### Crystals of space group P4/mmm: calculated mean nearest-neighbour distance and density

The mean nearest-neighbour distance and density given here for 10 crystals of space group P4/mmm were obtained by calculation, with PBE as the method and VASP 6.6.1 as the code. No calculation is needed for the mean atomic mass, since it follows from the formula alone.

\begin{tabular}{lrrr}
\hline
crystal & mean atomic mass (u) & mean nearest-neighbour distance (Å) & density (g/cm³) \\
\hline
AgIr & 150.0 & 2.69 & 15.5 \\
Mg2Mn6CN & 40.4 & 2.08 & 5.8 \\
Rb6BiAs & 99.6 & 3.82 & 3.8 \\
La6AlAs & 116.9 & 3.45 & 6.5 \\
GeSnPb4 & 170.0 & 3.16 & 8.4 \\
CoTc & 78.0 & 2.57 & 10.6 \\
Sr2TiRuO6 & 42.0 & 2.12 & 5.7 \\
Al2CuPt & 78.1 & 2.63 & 9.2 \\
W3Mo & 161.9 & 2.74 & 16.9 \\
HfWSi2 & 104.6 & 2.68 & 10.9 \\
\hline
\end{tabular}

Across the table, crystals with a higher mean atomic mass mostly have a larger mean nearest-neighbour distance as well, although the link is not strict. Not every pair fits the tendency. The mean atomic mass of AgIr (150.0 u) is higher than that of Rb6BiAs (99.6 u), but the mean nearest-neighbour distance of AgIr, 2.69 Å, is smaller than the 3.82 Å found for Rb6BiAs.